Density of states near the Fermi level and Fermi velocity of crystals of space group R-3m that contain sulfur, as calculated

What you see in the table are the density of states near the Fermi level and Fermi velocity of 8 crystals of space group R-3m that contain sulfur, calculated with PBE using FLEUR MaX-R8.1. We took the structures as relaxed with PBEsol and did not relax them again.

| crystal | DOS within 0.2 eV of the Fermi level (states/eV per atom) | mean Fermi velocity (×10⁵ m/s) |
|---|---|---|
| AuSbS2 | 0.3 | 7.13 |
| Ag2SeS | 0.5 | 7.11 |
| Hg2TeS | 0.5 | 5.90 |
| Cd2TeS | 0.2 | 5.24 |
| LiTiS2 | 0.5 | 3.42 |
| NaTiS2 | 0.6 | 3.16 |
| Fe2SO | 1.0 | 2.25 |
| NaVS2 | 1.0 | 0.81 |

If you scan the Fermi velocity column, the top value belongs to AuSbS2 with 7.13 ×10⁵ m/s and the bottom value to NaVS2 with 0.81 ×10⁵ m/s. Roughly speaking, the crystals with the higher Fermi velocity are the ones with the lower density of states near the Fermi level, though there are exceptions. Not every pair fits. For Ag2SeS the Fermi velocity is 7.11 ×10⁵ m/s and for Cd2TeS it is 5.24 ×10⁵ m/s, so Ag2SeS is ahead there. Its density of states near the Fermi level, however, is higher: 0.5 states/eV per atom for Ag2SeS, 0.2 states/eV per atom for Cd2TeS.